## Crystals of space group Pm: effective hole mass, volume per atom and effective electron mass

For 11 crystals of space group Pm, the effective hole mass, volume per atom and effective electron mass were calculated with r2SCAN using VASP, and the results are given below. The mean atomic mass is taken from the formula, so it is not an output of the calculations.

```
crystal        hole mass (mₑ)  volume per atom (Å³)  mean atomic mass (u)  electron mass (mₑ)
AlIn3As4                  0.1                26.940                  83.9               0.048
Al3Ga2In5As10             0.1                25.514                  77.2               0.057
Al5Ga2In3As10             0.2                24.394                  68.4               0.088
Al3GaSbAs2P               0.3                23.734                  56.7               0.137
Zn2Cd2TeSeS2              0.3                25.382                  78.3               0.139
Ga4SbAsP2                 0.2                22.830                  67.2               0.169
ScGe4Bi3Te10              0.2                32.672                 124.4               0.173
Al6SbAs2P3                0.3                22.605                  43.9               0.300
Bi4Se4I3Br                1.1                34.286                 134.4               0.356
AlGaInBP4                 0.3                19.132                  43.3               0.448
Nb2VSbO10                 2.2                13.145                  37.0               1.268
```

The largest volume per atom belongs to Bi4Se4I3Br, at 34.286 Å³, while Nb2VSbO10 has the smallest, at 13.145 Å³. Crystals with a larger volume per atom mostly have a higher mean atomic mass as well. Compared with Zn2Cd2TeSeS2, Al3Ga2In5As10 has a larger volume per atom (25.514 Å³ against 25.382 Å³) but a lower mean atomic mass (77.2 u against 78.3 u), which runs against the trend. Grouping the crystals shows that the 4 which contain antimony reach a mean volume per atom of 20.578 Å³, against 26.903 Å³ for the others.